## Electron affinity, ionisation energy and band gap of films with (110) faces

We calculated the electron affinity, ionisation energy and band gap of 6 films with (110) faces with PW91, using GPAW. The results are collected in the table. We did not relax the structures again. They had been relaxed earlier with r2SCAN.

| crystal | crystal structure | film | electron affinity (eV) | ionisation energy (eV) | band gap (eV) |
|---|---|---|---|---|---|
| SrCaOsH6(110) | F-43m | 7.8 Å | 2.35 | 4.00 | 1.655 |
| ZrGeTe4(110) | Cmc2_1 | 11.6 Å | 4.12 | 4.58 | 0.460 |
| AlSb(110) | zinc blende | 11.0 Å | 4.09 | 4.73 | 0.642 |
| CdGeAs2(110) | I-42d | 4.3 Å | 4.27 | 5.22 | 0.943 |
| TiO2(110) | rutile | 16.2 Å | 5.61 | 7.30 | 1.694 |
| SiGeO4(110) | C222_1 | 5.0 Å | 3.75 | 8.25 | 4.507 |

SiGeO4(110) came out with the highest ionisation energy, 8.25 eV, while SrCaOsH6(110) had the lowest ionisation energy, 4.00 eV. Crystals with a higher ionisation energy mostly had a larger band gap as well, though not in every case. The trend did not hold for AlSb(110) and SrCaOsH6(110): AlSb(110) had the higher ionisation energy (4.73 eV, against 4.00 eV for SrCaOsH6(110)), but its band gap, 0.642 eV, was smaller than that of SrCaOsH6(110), 1.655 eV.